# Calculated surface energy and mean nearest-neighbour distance for films with (110) faces

The values in this table are surface energy and mean nearest-neighbour distance for 7 films with (110) faces, calculated in UPET 0.3.1 at the PET-OMAD-S level.

```
crystal,crystal structure,film,surface energy (J/m²),mean nearest-neighbour distance (Å)
LiZnN(110),half-Heusler,8.6 Å,1.13,2.0536
TaNbP2(110),Pmm2,8.2 Å,2.48,2.4681
Sb4Te3Se3(110),P-1,7.0 Å,0.22,2.7011
TaNbC2(110),P4/mmm,6.7 Å,1.59,2.1622
BP(110),zinc blende,14.4 Å,2.24,1.9346
LuNbO4(110),I4_1/amd,7.6 Å,0.43,1.9016
AlP(110),zinc blende,5.8 Å,1.07,2.3378
```

The mean nearest-neighbour distance is largest for Sb4Te3Se3(110), with 2.7011 Å, and smallest for LuNbO4(110), with 1.9016 Å. For these crystals, knowing the surface energy does not help much in guessing the mean nearest-neighbour distance.